Densities of states near the Fermi level of crystals of space group P-6m2

Densities of states near the Fermi level, calculated with PBEsol in Elk, for 15 crystals of space group P-6m2. Values are below. Not computed: mean atomic mass. It is fixed by the formula.

| crystal | mean atomic mass (u) | DOS within 0.2 eV of the Fermi level (states/eV per atom) |
|---|---|---|
| Fe4TeSeS2 | 62 | 0.984 |
| LaZnAl | 77 | 0.959 |
| BaPdAs | 106 | 0.680 |
| HfRuN2 | 77 | 0.665 |
| NbMoN2 | 54 | 0.440 |
| Cu4Te3Se | 89 | 0.419 |
| Mg3Au | 67 | 0.349 |
| TiNbAlC | 45 | 0.341 |
| Ag3Au | 130 | 0.281 |
| HfTiN2 | 64 | 0.268 |
| ZrHfN2 | 74 | 0.261 |
| Zn3Au | 98 | 0.217 |
| PtGe | 134 | 0.196 |
| CdSnS2 | 74 | 0.116 |
| CdAgN | 78 | 0.082 |

Sorting by density of states near the Fermi level says little about mean atomic mass here.